Using SIESTA with PBE, mean nearest-neighbour distance, density and lattice parameter b were calculated for 9 crystals of space group Pc that contain oxygen. The table gives the results. Mean atomic mass follows from the chemical formula alone and is given for comparison. Usually PBE overestimates volumes a little, so the densities are a little low. Not all of these crystals are known to be makeable. The calculations do not tell, and some exist only on paper.

```
crystal    mean nearest-neighbour distance (Å)  density (g/cm³)  mean atomic mass (u)   b (Å)
Na2MgSiO4                                1.862            2.560                 20.30  5.5748
HfVO4                                    1.911            7.519                 48.90  4.9358
Na2ZnSiO4                                1.862            3.254                 25.43  5.5160
ZrNbO4                                   2.081            5.948                 41.35  5.1613
HfWO4                                    2.060           10.527                 71.05  5.0751
HfMoO4                                   2.055            8.368                 56.41  5.1080
ReMoN2O2                                 2.020            9.321                 57.03  4.7854
TiWO4                                    2.013            7.944                 49.28  4.9136
NbVO4                                    1.945            5.125                 34.64  4.7413
```

Broadly, where the mean nearest-neighbour distance is larger, the density is higher too. Compare ZrNbO4 with ReMoN2O2. The mean nearest-neighbour distance of ZrNbO4 is 2.081 Å, that of ReMoN2O2 2.020 Å, and yet the density of ZrNbO4 (5.948 g/cm³) is lower than that of ReMoN2O2 (9.321 g/cm³).